### Computed work function and density of states near the Fermi level of films that contain vanadium

The table covers 9 films that contain vanadium. Their work function and density of states near the Fermi level were not measured but calculated, using PBE as implemented in CP2K 2026.2.

| crystal | crystal structure | film | work function (eV) | DOS within 0.2 eV of the Fermi level (states/eV per atom) |
|---|---|---|---|---|
| Ta2VC3(001) | Immm | 4.7 Å | 4.28 | 0.748 |
| VWSi4(110) | C2/m | 8.9 Å | 5.04 | 0.594 |
| V2B3(001) | Cmcm | 6.0 Å | 4.91 | 0.478 |
| VN(110) | zinc blende | 4.6 Å | 4.42 | 0.842 |
| VNiF(11-20) | R3m | 3.9 Å | 4.14 | 1.295 |
| ScVC2(10-10) | R-3m | 3.5 Å | 3.10 | 0.673 |
| VCo2NiSi2(100) | Pmn2_1 | 3.6 Å | 4.64 | 0.853 |
| VB(001) | Cmcm | 7.4 Å | 4.05 | 0.421 |
| VAs(100) | Pnma | 11.7 Å | 4.76 | 0.815 |

The density of states near the Fermi level and the work function showed no clear relation in this table. Of all entries, VWSi4(110) had the largest work function, at 5.04 eV, and ScVC2(10-10) the smallest, at 3.10 eV.